For 8 crystals of three elements, the table gives the mean nearest-neighbour distance and minimum optical phonon frequency as calculated with PET-OMat-S in UPET.

<table>
<tr><th>crystal</th><th>structure</th><th>mean nearest-neighbour distance (Å)</th><th>min. optical phonon at Γ (cm⁻¹)</th></tr>
<tr><td>CoNiB2</td><td>P4/mmm</td><td>2.145</td><td>−70.04</td></tr>
<tr><td>SrHfC4</td><td>C2/m</td><td>1.694</td><td>90.57</td></tr>
<tr><td>NiCuRu</td><td>Fmm2</td><td>2.484</td><td>−119.62</td></tr>
<tr><td>TiTaCu</td><td>P4/nmm</td><td>2.705</td><td>94.30</td></tr>
<tr><td>Au3Pd3Sn2</td><td>R-3m</td><td>2.780</td><td>26.87</td></tr>
<tr><td>Na6GeTe</td><td>P-6m2</td><td>2.992</td><td>31.37</td></tr>
<tr><td>NiCuF4</td><td>Cmmm</td><td>1.972</td><td>−205.71</td></tr>
<tr><td>ZrTiCu2</td><td>Pmma</td><td>2.616</td><td>45.82</td></tr>
</table>

With 94.30 cm⁻¹, TiTaCu tops the table in minimum optical phonon frequency, and NiCuF4 comes last with −205.71 cm⁻¹. Across the table, the mean nearest-neighbour distance does not follow the minimum optical phonon frequency in any clear way. Separating the 3 crystals that contain nickel from the rest gives mean values of minimum optical phonon frequency of −131.79 cm⁻¹ and 57.79 cm⁻¹, respectively. Negative entries in the table denote imaginary phonon frequencies, which show that the structure is not stable in this form.